The table below lists the density of states near the Fermi level and maximum atomic spin moment of 10 point defects in crystals that contain boron, all calculated with PBEsol in Quantum ESPRESSO 7.5.

\begin{tabular}{lrrrr}
\hline
crystal & crystal structure & defect & DOS within 0.4 eV of the Fermi level (states/eV per atom) & max. spin moment of an atom (μB) \\
\hline
Mn2Co21B6 & Fm-3m & Mn-on-Co antisite (14-fold site), cell of 29 atoms & 1.15 & 2.34 \\
YCo4B & P6/mmm & La-doped, cell of 36 atoms & 1.09 & 1.58 \\
Fe2B & I4/mcm & Fe vacancy, cell of 23 atoms & 0.84 & 2.05 \\
FeB & Cmcm & 25\% Cr & 0.71 & 1.48 \\
AlFe2B2 & Cmmm & 25\% N & 0.62 & 0.99 \\
Mn2AlB2 & Cmmm & 25\% Mo & 0.59 & 0.55 \\
FeCoB2 & Pmn2\_1 & 12.5\% Al & 0.56 & 1.01 \\
LaAl2Ru2B & P4/mmm & Mn-doped, cell of 24 atoms & 0.49 & 0.03 \\
MnB2 & P6/mmm & Mn-on-B antisite, cell of 24 atoms & 0.48 & 1.77 \\
TaMnB4 & R3m & Mn vacancy, +1\% biaxial strain in the (0001) plane, cell of 23 atoms & 0.40 & 0.11 \\
\hline
\end{tabular}

The highest density of states near the Fermi level in the table belongs to the Mn-on-Co antisite in Mn2Co21B6 (1.15 states/eV per atom), the lowest density of states near the Fermi level to the Mn vacancy in TaMnB4 (0.40 states/eV per atom). On the whole, the maximum atomic spin moment and the density of states near the Fermi level go up together: a larger maximum atomic spin moment tends to come with a higher density of states near the Fermi level. The Mn-on-B antisite in MnB2 and AlFe2B2 with 25% N do not follow this. The maximum atomic spin moment of the Mn-on-B antisite in MnB2 is larger (1.77 μB versus 0.99 μB), but its density of states near the Fermi level of 0.48 states/eV per atom is lower than the 0.62 states/eV per atom of AlFe2B2 with 25% N. Crystals that contain cobalt (3 of them) have a mean density of states near the Fermi level of 0.93 states/eV per atom, compared with 0.59 states/eV per atom for the others.